**Crystals that contain aluminium, calculated effective hole mass and formation energy**

The table lists effective hole mass and formation energy for 11 crystals that contain aluminium, calculated with RPBE in VASP.

```
crystal    structure  hole mass (mₑ)  formation energy (eV/atom)
BaTiAl2O6      I-42m            1.37                     −2.4775
Ba2TaAlO6      Fm-3m            1.18                     −2.7805
SrTiAl2O6      I-42m            1.11                     −2.5975
CaTiAl2O6      I-42m            1.08                     −2.6349
AlBN2           P3m1            0.79                     −0.7800
Al2SeS        Pmn2_1            0.78                     −0.7033
ScAl2InN4        R3m            0.69                     −0.7087
Al5InN6         P31m            0.67                     −0.9911
YScAl2N4         R3m            0.41                     −1.1601
Al5InP6         P31m            0.40                     −0.5515
AlBSbP          P3m1            0.25                     −0.0796
```

Of all entries, AlBSbP has the highest formation energy, −0.0796 eV/atom, and Ba2TaAlO6 the lowest formation energy, −2.7805 eV/atom. Crystals with a larger effective hole mass mostly have a lower formation energy, with some exceptions. One exception: the effective hole mass of Al2SeS is larger than that of YScAl2N4, 0.78 mₑ against 0.41 mₑ, yet its formation energy, −0.7033 eV/atom, is higher than −1.1601 eV/atom. BaTiAl2O6 is another exception: its effective hole mass is larger than that of CaTiAl2O6 (1.37 mₑ against 1.08 mₑ), yet its formation energy is higher (−2.4775 eV/atom against −2.6349 eV/atom). Formation energy averages −2.6226 eV/atom over the 4 crystals that contain oxygen and −0.7106 eV/atom over the remaining ones.